Calculated band gap and ionisation energy are given below for 7 films with (100) faces that contain sulfur. All values were obtained with PBE using VASP.

```
crystal         crystal structure                    film  band gap (eV)  ionisation energy (eV)
CuAsS(100)                   Pnma                  11.4 Å           0.23                     4.4
MnCdS2(100)                Pmn2_1                   6.1 Å           0.60                     4.9
Si3SO5(100)                     –  13 Å, S at the surface           0.65                     4.3
TiS2(100)                  Pca2_1                  12.2 Å           0.70                     4.7
Nb2S5(100)                     C2                  11.7 Å           0.71                     6.3
Ag2S(100)                    Cmcm                   9.2 Å           1.86                     5.8
Zr2Ti2SO7(100)                  –   8 Å, S at the surface           2.72                     7.3
```

The highest ionisation energy here belongs to Zr2Ti2SO7(100) (7.3 eV), and the lowest to Si3SO5(100) (4.3 eV). Where the band gap is larger, the ionisation energy is usually higher too, although the relation is not strict.

Compare Si3SO5(100) and CuAsS(100): the band gap is larger for Si3SO5(100) (0.65 eV as opposed to 0.23 eV), yet the ionisation energy of Si3SO5(100) is lower, at 4.3 eV against 4.4 eV. The band gap of TiS2(100), 0.70 eV, is close to that of Nb2S5(100), 0.71 eV. Their ionisation energy, however, is quite different, at 4.7 eV and 6.3 eV.